Table of electron affinity and ionisation energy for films with (10-10) faces

Listed here are 14 films with (10-10) faces, each with its electron affinity and ionisation energy as calculated in GPAW 26.7.0 at the HSE06@PBE level. Structure relaxation was done separately with PBE before the calculations shown here.

| crystal | crystal structure | film | electron affinity (eV) | ionisation energy (eV) |
|---|---|---|---|---|
| ZnO(10-10) | wurtzite | 5.7 Å | 4.423 | 7.39 |
| HgSe(10-10) | P3_221 | 4.9 Å | 4.241 | 5.84 |
| CdS(10-10) | wurtzite | 10.9 Å | 4.311 | 6.60 |
| MgCd2Se3(10-10) | P6_3mc | 3.8 Å | 3.487 | 6.32 |
| MgS(10-10) | P6_3mc | 10.5 Å | 3.673 | 5.04 |
| AlGa5N6(10-10) | P31m | 14.4 Å | 3.590 | 6.78 |
| Pb3Te2Se(10-10) | P-3m1 | 15.8 Å | 3.859 | 4.92 |
| CdSe(10-10) | wurtzite | 3.8 Å | 3.746 | 6.22 |
| Al5GaAs6(10-10) | P31m | 18.2 Å | 3.668 | 5.60 |
| BN(10-10) | wurtzite | 19.9 Å | 1.989 | 7.26 |
| HgTe(10-10) | P3_221 | 15.1 Å | 4.144 | 5.53 |
| ZnTe(10-10) | wurtzite | 11.3 Å | 3.302 | 5.70 |
| CaLiAs(10-10) | P-62m | 6.2 Å | 2.386 | 3.45 |
| AlGa2In3N6(10-10) | P31m | 5.1 Å | 4.484 | 6.05 |

No clear trend links the ionisation energy to the electron affinity in the data shown here. Of all the crystals in the table, AlGa2In3N6(10-10) has the largest electron affinity at 4.484 eV, while BN(10-10) has the smallest at 1.989 eV. A similar ionisation energy does not guarantee a similar electron affinity, as ZnO(10-10) and BN(10-10) show. Their ionisation energy values are 7.39 eV and 7.26 eV, but their electron affinity values are 4.423 eV and 1.989 eV.